Results for crystals of space group P-3m1: calculated minimum optical phonon frequency, Debye temperature and elastic constant C33

For each of 8 crystals of space group P-3m1, the minimum optical phonon frequency, Debye temperature and elastic constant C33 given in the table were obtained from MACE-MPA-0 calculations carried out with MACE 0.3.16.

```
crystal     min. optical phonon at Γ (cm⁻¹)  elastic Debye temperature (K)  C33 (GPa)
PdPtTe2                                38.3                            159        148
CrPtSb2                                94.7                            226        163
LaCd2Ge2                               61.5                            230         71
Y3C2I                                  39.7                            333        121
Hf3Nb2SiN6                           −133.3                            448        397
KBa2Ta3O9                              93.4                            449        261
YScTi2O6                               81.5                            509        249
TiNb2N3                                88.7                            600        338
```

Within this set, the Debye temperature offers no reliable guide to the minimum optical phonon frequency. The highest minimum optical phonon frequency in the table belongs to CrPtSb2, with 94.7 cm⁻¹. At the other end of the range lies Hf3Nb2SiN6, with −133.3 cm⁻¹.

Negative entries in the phonon frequency table represent imaginary frequencies. Their presence shows that the structure is not stable in the form considered.